**The mean nearest-neighbour distance, refractive index and minimum direct gap of selected crystals that contain titanium, as calculated**

What follows is a table of mean nearest-neighbour distance, refractive index and minimum direct gap for 6 crystals that contain titanium, computed with the unnamed plane-wave code at the r2SCAN level. The mean atomic mass is included for reference and comes from the formula, not from the calculations.

| crystal | structure | mean nearest-neighbour distance (Å) | long-wavelength refractive index | minimum direct gap (eV) | mean atomic mass (u) |
|---|---|---|---|---|---|
| ZrTi2Pb3O9 | Pmm2 | 2.015 | 2.4 | 2.7 | 64 |
| ZrTiO4 | Pmma | 1.984 | 2.2 | 2.6 | 34 |
| HfTiO4 | I-4m2 | 1.982 | 2.2 | 2.9 | 48 |
| CaTiO3 | R3c | 1.970 | 2.3 | 3.3 | 27 |
| TiO2 | Pbcn | 1.869 | 2.6 | 3.1 | 27 |
| TiO2 | Fd-3m | 1.807 | 1.7 | 3.8 | 27 |

A larger minimum direct gap mostly goes together with a smaller mean nearest-neighbour distance in this set, with some exceptions. Set against ZrTiO4, ZrTi2Pb3O9 breaks the pattern: with 2.7 eV its minimum direct gap is larger than the 2.6 eV of ZrTiO4, but with 2.015 Å its mean nearest-neighbour distance is larger than the 1.984 Å of ZrTiO4. The mean nearest-neighbour distance is largest for ZrTi2Pb3O9, with 2.015 Å, and smallest for TiO2 (Fd-3m), with 1.807 Å.